### Minimum direct gap and effective electron mass in a set of crystals that contain bromine

The table lists the minimum direct gap and effective electron mass of 8 crystals that contain bromine, calculated with PBE+D3(BJ) in VASP. All structures used here had first been relaxed with PBEsol. The mean atomic mass is taken from the formula, so it is not an output of the calculations.

```
crystal       structure  minimum direct gap (eV)  mean atomic mass (u)  electron mass (mₑ)
CsRbPb2Br6       P4/mmm                      1.5                 111.2                0.20
Cs2AgBiIBr5        I4mm                      2.2                 110.9                0.27
Cs2Pb2Br3Cl3      P-4m2                      1.7                 102.6                0.23
RbGeI2Br             Cm                      0.8                  98.4                0.26
Ag5BrCl4         I4/mmm                      2.3                  76.1                0.25
Mg2BrCl3          P-6m2                      2.9                  39.1                0.37
Na5BrCl4         I4/mmm                      4.8                  33.7                0.38
Li5BrCl4         I4/mmm                      6.1                  25.6                0.45
```

Li5BrCl4 has the largest effective electron mass in the table, 0.45 mₑ, and CsRbPb2Br6 has the smallest, 0.20 mₑ. As a tendency, the effective electron mass decreases as the mean atomic mass increases, so crystals with a higher mean atomic mass mostly show a smaller effective electron mass.

Compared with Ag5BrCl4, Cs2AgBiIBr5 has a higher mean atomic mass (110.9 u against 76.1 u) but a larger effective electron mass (0.27 mₑ against 0.25 mₑ), which runs against the trend. The 3 crystals that contain caesium have a mean effective electron mass of 0.23 mₑ, while the others have one of 0.34 mₑ.